Calculated values of lattice parameter c, volume per atom and lattice parameter b follow for 9 crystals of space group Fddd that contain oxygen. Method: PBE. Program: unnamed code.

```json
[
  {"crystal": "LaHO", "c (Å)": 11.557, "volume per atom (Å³)": 17.563, "b (Å)": 9.52},
  {"crystal": "InBrO", "c (Å)": 11.379, "volume per atom (Å³)": 18.885, "b (Å)": 9.93},
  {"crystal": "InClO", "c (Å)": 11.018, "volume per atom (Å³)": 16.756, "b (Å)": 9.59},
  {"crystal": "YHO", "c (Å)": 10.740, "volume per atom (Å³)": 14.229, "b (Å)": 8.74},
  {"crystal": "InOF", "c (Å)": 10.359, "volume per atom (Å³)": 13.157, "b (Å)": 8.50},
  {"crystal": "InHO", "c (Å)": 10.075, "volume per atom (Å³)": 12.335, "b (Å)": 7.80},
  {"crystal": "ScHO", "c (Å)": 9.944, "volume per atom (Å³)": 11.354, "b (Å)": 8.04},
  {"crystal": "LiAuO", "c (Å)": 9.811, "volume per atom (Å³)": 13.307, "b (Å)": 8.60},
  {"crystal": "AuHO", "c (Å)": 9.655, "volume per atom (Å³)": 11.592, "b (Å)": 8.25}
]
```

LaHO has the largest lattice parameter c in the table, at 11.557 Å. AuHO has the smallest, at 9.655 Å. Sorting by volume per atom roughly sorts by lattice parameter c too. A larger volume per atom mostly means a larger lattice parameter c. Compare LiAuO and InHO. Volume per atom: 13.307 Å³ and 12.335 Å³. Lattice parameter c: 9.811 Å and 10.075 Å. So LiAuO has the larger volume per atom but the smaller lattice parameter c.

With PBE, volumes are usually a little larger than measured. This makes the densities a little too low.